All values in the table come from PBEsol calculations in Quantum ESPRESSO 7.5, and they cover the band gap and surface energy of 20 films that contain lead.

```
crystal	crystal structure	film	band gap (eV)	surface energy (J/m²)
PbSO3(001)	Pnma	6.8 Å	3.4	0.22
Sc2ZnPb(110)	P4/mmm	4.9 Å	0.0	0.98
PbO2(110)	rutile	3.5 Å	0.0	1.04
ZnPdRuPb(110)	P4mm	4.6 Å	0.0	0.95
Pb2TeSe(11-20)	R-3m	4.4 Å	1.3	0.27
Sn4PbSe5(110)	I4/mmm	12.0 Å	0.4	0.17
SnPbSeS(11-20)	R3m	12.6 Å	1.1	0.30
WPbO4(001)	I4_1/a	6.0 Å	3.5	0.26
PbSe(001)	rock salt	12.2 Å	0.8	0.24
Pb5TeSe2S2(11-20)	R-3m	8.6 Å	1.1	0.35
Pb4SeS3(11-20)	R-3m	10.5 Å	0.0	0.53
Sn3PbO8(010)	Cmmm	10.3 Å	0.3	1.01
YPbPS(110)	P4/mmm	8.6 Å	0.0	0.56
CdPb3Te4(100)	C2/m	7.3 Å	0.3	0.48
RhPb2(101)	I4/mcm	8.8 Å	0.0	0.72
PbS2(100)	I4/mcm	12.1 Å	0.3	0.43
Ca2Au2Pb(100)	P4/mbm	11.9 Å	0.0	0.89
NaInPtPb(110)	F-43m	4.9 Å	0.0	0.31
BaPbS2(11-20)	R-3m	8.7 Å	1.9	0.46
Pb2TeS(010)	C2/m	4.4 Å	1.5	0.23
```

PbO2(110) has the highest surface energy in the table, at 1.04 J/m², and Sn4PbSe5(110) the lowest, at 0.17 J/m². Crystals with a larger band gap mostly have a lower surface energy, though not in every case. Against this, BaPbS2(11-20) has a larger band gap than Sn4PbSe5(110) (1.9 eV against 0.4 eV), while its surface energy is higher: 0.46 J/m² against 0.17 J/m².